## Calculated work function and surface energy of films with (010) faces

The following values are calculated, not measured: work function and surface energy for 10 films with (010) faces, obtained with PBEsol in GPAW 26.7.0.

```
crystal          crystal structure    film  work function (eV)  surface energy (J/m²)
TiAs2(010)                    Pnnm  16.4 Å               4.782                    1.2
SnPb2TeSe2(010)               Immm   6.5 Å               3.722                    0.5
HfPdSi(010)                   Pnma   3.9 Å               4.441                    2.2
Pt2Mo(010)                    Immm   9.8 Å               4.990                    3.1
CoRh(010)                     Amm2   3.7 Å               4.914                    2.7
Al5Ni2Cu3(010)                  Cm   8.0 Å               4.790                    1.7
InSn(010)                     C2/m   4.9 Å               4.204                    0.5
Y3Ru(010)                     Pnma  13.6 Å               2.773                    1.1
CoCuSi2(010)                Pmn2_1  10.3 Å               4.780                    2.0
CaMgSi(010)                   Pnma   4.4 Å               2.791                    1.0
```

On the whole, the surface energy follows the work function: where the work function is larger, the surface energy is usually higher too. This does not hold for InSn(010) and Y3Ru(010). Although the work function of InSn(010) is larger (4.204 eV compared with 2.773 eV), its surface energy is lower (0.5 J/m² compared with 1.1 J/m²).